Maximum atomic spin moment and lattice parameter a for crystals of space group Fm-3m that contain cobalt

This table holds calculated maximum atomic spin moment and lattice parameter a for 10 crystals of space group Fm-3m that contain cobalt. The calculations used r2SCAN as implemented in the unnamed plane-wave code.

```
crystal    max. spin moment of an atom (μB)  a (Å)
Fe7Co                                 2.907  7.254
HfCoF6                                2.635  8.028
CoSnF6                                2.615  7.963
Ba2CoMoO6                             2.645  8.056
TiCoF6                                2.661  7.732
In2Co6CN                              1.202  7.664
CoPt7                                 2.363  7.821
ZrCoF6                                2.635  8.050
MnFeCo6                               3.326  7.127
Cs3CoF6                               3.104  9.419
```

Sorting by the maximum atomic spin moment gives no recognizable order in the lattice parameter a. The largest maximum atomic spin moment belongs to MnFeCo6, at 3.326 μB. The smallest maximum atomic spin moment belongs to In2Co6CN, at 1.202 μB.